## Calculated density, lattice parameter a and band gap for crystals of space group P-3m1

For this report, 7 crystals of space group P-3m1 were studied. Their density, lattice parameter a and band gap, as calculated with PBE+D3(BJ)-ATM in the unnamed code, are shown in the table. The column with the mean atomic mass follows from the formula alone and is not a calculated result.

```
crystal,density (g/cm³),a (Å),mean atomic mass (u),band gap (eV)
In2SeS,5.041,3.963,85.17,0.555
Sb2O3,6.813,3.800,58.30,0.408
Y2InN3,6.680,3.431,55.78,1.326
Y2O3,5.551,3.654,45.16,4.205
P2O3,2.201,3.861,21.99,0.000
La2O3,6.636,3.925,65.16,3.850
Pt2SnTe6,8.967,4.097,141.61,0.000
```

When the crystals are compared, those with a higher mean atomic mass usually also show a larger lattice parameter a, though there may be exceptions. Y2InN3 and P2O3 go against this tendency. Y2InN3 has the higher mean atomic mass of the two (55.78 u against 21.99 u), but its lattice parameter a (3.431 Å) is smaller than that of P2O3 (3.861 Å). The largest lattice parameter a is found for Pt2SnTe6 and the smallest for Y2InN3, with values of 4.097 Å and 3.431 Å.